Calculations with PET-MAD-S 1.6+D3(BJ) in UPET 0.3.1 provide the surface energy and mean nearest-neighbour distance of the 9 films that contain strontium compiled below.

```
crystal          crystal structure    film  surface energy (J/m²)  mean nearest-neighbour distance (Å)
SrB6(110)                    Pm-3m  11.8 Å                    3.5                                1.861
SrHfO3(100)                   Pnma   8.6 Å                    1.7                                2.103
SrPbF4(11-20)                 R-3m   6.3 Å                    0.6                                2.443
SrO(110)                 rock salt   9.1 Å                    1.6                                2.461
Sr3P4(010)                    Fdd2   4.3 Å                    0.7                                2.582
BaSrCl2F2(110)                Imma   4.3 Å                    0.5                                2.589
SrIn2P2(11-20)            P6_3/mmc   8.3 Å                    0.9                                2.610
SrMg2Bi2(11-20)              P-3m1   7.2 Å                    0.8                                2.985
SrCaSbI(110)                P4/mmm   9.9 Å                    0.4                                3.165
```

The smallest mean nearest-neighbour distance in the table is that of SrB6(110) (1.861 Å), and the largest mean nearest-neighbour distance is that of SrCaSbI(110) (3.165 Å). Crystals with a larger mean nearest-neighbour distance tend to have a lower surface energy. SrIn2P2(11-20) and SrPbF4(11-20) depart from this tendency. SrIn2P2(11-20) has the larger mean nearest-neighbour distance (2.610 Å against 2.443 Å), yet its surface energy (0.9 J/m²) is higher than that of SrPbF4(11-20) (0.6 J/m²).